**Calculated gap between filled and empty levels, maximum atomic spin moment and defect formation energy for point defects in crystals that contain magnesium**

For 6 point defects in crystals that contain magnesium, the table gives the gap between filled and empty levels, maximum atomic spin moment and defect formation energy as calculated in VASP at the r2SCAN level.

```
crystal    crystal structure                                      defect  gap between filled and empty levels (eV)  max. spin moment of an atom (μB)  defect formation energy (eV)
MgTe                wurtzite           Li interstitial, cell of 37 atoms                                       0.1                               0.0                          1.00
Mg2BeSeS2               P3m1                Be vacancy, cell of 23 atoms                                       0.3                               0.4                          4.02
MgCr2O4             I4_1/amd                 O vacancy, cell of 27 atoms                                       1.8                               3.0                          5.72
RbMgF3      cubic perovskite                Rb vacancy, cell of 39 atoms                                       0.0                               0.0                          7.31
Mg4ZnCdO6                 Cm  Mg vacancy (site 1 of 4), cell of 35 atoms                                       0.0                               0.5                          9.01
Mg6NiO8                Fm-3m                Mg vacancy, cell of 29 atoms                                       0.0                               0.3                          9.29
```

Compared pair by pair, the crystal whose gap between filled and empty levels is larger usually has the lower defect formation energy. The tendency does not hold for the O vacancy in MgCr2O4 and the Li interstitial in MgTe. Although the O vacancy in MgCr2O4 has a larger gap between filled and empty levels (1.8 eV against 0.1 eV), its defect formation energy of 5.72 eV is higher than the 1.00 eV of the Li interstitial in MgTe. Each defect is neutral, and its energy is taken relative to the pure elements, with which atoms are exchanged.